For this numerical experiment the minimum direct gaps of 8 crystals that contain beryllium were calculated with PBEsol, using FLEUR MaX-R8.1, and the results are collected in the following table. All calculations start from crystal structures that had been relaxed beforehand with HSE06. The column giving the mean atomic mass is determined by the formula of each crystal rather than by the calculations.

```
crystal       structure  mean atomic mass (u)  minimum direct gap (eV)
BeO            P4_2/mnm                  12.5                    7.204
MgBe2N2           P-3m1                  14.1                    5.133
BeSe        zinc blende                  44.0                    4.226
BeS            P4_2/mnm                  20.5                    3.766
MgBe2P2           P-3m1                  20.9                    2.684
MgBe2As2          P-3m1                  38.4                    2.409
BeCdSi2As4          I-4                  59.7                    1.174
Be2GeSnAs4          I-4                  63.6                    0.908
```

As a rule, though not without exceptions, the crystals with a higher mean atomic mass are those with a smaller minimum direct gap. An exception to the trend appears when BeSe is compared with MgBe2P2. The mean atomic mass of BeSe, 44.0 u, is higher than that of MgBe2P2, 20.9 u, and still its minimum direct gap is larger, 4.226 eV against 2.684 eV. Splitting the table into the 3 crystals that contain arsenic and the rest, we obtain mean minimum direct gap values of 1.497 eV and 4.603 eV, respectively.